For 7 crystals of space group Pa-3, Debye temperature, longitudinal speed of sound, Poisson's ratio and band gap were calculated with PBE in GPAW 26.7.0 and are tabulated below.

```
crystal  elastic Debye temperature (K)  longitudinal speed of sound (km/s)  Poisson's ratio  band gap (eV)
RuS2                               597                                 7.4           0.2152           0.58
RuSe2                              432                                 5.8           0.2260           0.26
AlAs                               390                                 5.6           0.2339           0.31
ZnS2                               373                                 5.4           0.2917           1.39
PdAs2                              326                                 4.9           0.2998           0.00
GaAs                               316                                 4.5           0.2286           0.00
InAs                               231                                 3.7           0.2748           0.00
```

Longitudinal speed of sound and band gap tend to increase together across the table. An exception is RuSe2: its longitudinal speed of sound is higher than that of ZnS2 (5.8 km/s against 5.4 km/s), yet its band gap is smaller (0.26 eV against 1.39 eV). Averaged over the 4 crystals that contain arsenic, the band gap is 0.08 eV. The remaining crystals average 0.74 eV.